# Point defects in crystals that contain titanium: change in volume per atom and distance to the site's neighbours

This table lists change in volume per atom and distance to the site's neighbours for 6 point defects in crystals that contain titanium, all calculated with PBE+U in SIESTA.

```
crystal,crystal structure,defect,change in volume (%),mean distance to neighbours (Å)
HfTi3O8,P2/m,12.5% Cl,10.11,2.522
TiSiN2O,P2_1,16.7% Sc,1.63,2.053
SrTiO3,Cm,"16.7% V, +0.75% biaxial strain in the (11-20) plane",-0.29,1.963
TiO2,Fd-3m,"Ge-doped, cell of 24 atoms",-1.75,1.770
Sr2HfTiO6,I4/m,8.33% N,1.02,2.070
ZrTiPb2O6,Pmm2,16.7% N,1.59,2.122
```

Of all the crystals listed, HfTi3O8 with 12.5% Cl comes out with the largest distance to the site's neighbours, 2.522 Å, while Ge-doped TiO2 has the smallest, 1.770 Å. In most cases, a crystal with a larger change in volume per atom also has a larger distance to the site's neighbours. It doesn't hold for TiSiN2O with 16.7% Sc compared with Sr2HfTiO6 with 8.33% N. Its change in volume per atom is larger (1.63 % against 1.02 %), yet its distance to the site's neighbours, at 2.053 Å, is smaller than that of Sr2HfTiO6 with 8.33% N, at 2.070 Å.